Computed maximum atomic spin moments in crystals that contain iron

For 7 crystals that contain iron, the maximum atomic spin moments were calculated with MS2, using VASP. The values are collected below. Before these calculations, the structures had been relaxed with r2SCAN. The mean atomic mass needs no calculation of the crystal. It is fixed by the chemical formula.

\begin{tabular}{lrrr}
\hline
crystal & structure & mean atomic mass (u) & max. spin moment of an atom (μB) \\
\hline
FeNi2O4 & spinel & 33.89 & 1.5 \\
Ba2FeMoO6 & Fm-3m & 52.24 & 0.1 \\
FeNi3 & Cu3Au type & 57.98 & 3.1 \\
CaFeSbF & P4/nmm & 59.17 & 2.6 \\
Ba2TaFeO6 & P4/mmm & 60.74 & 3.8 \\
Ti2FeCoSb2 & R3m & 75.67 & 1.4 \\
FeTe & NiAs type & 91.72 & 2.4 \\
\hline
\end{tabular}

Knowing the maximum atomic spin moment of a crystal in this set says little about its mean atomic mass. No crystal here has a maximum atomic spin moment above that of Ba2TaFeO6, which is 3.8 μB, and none has one below that of Ba2FeMoO6, which is 0.1 μB.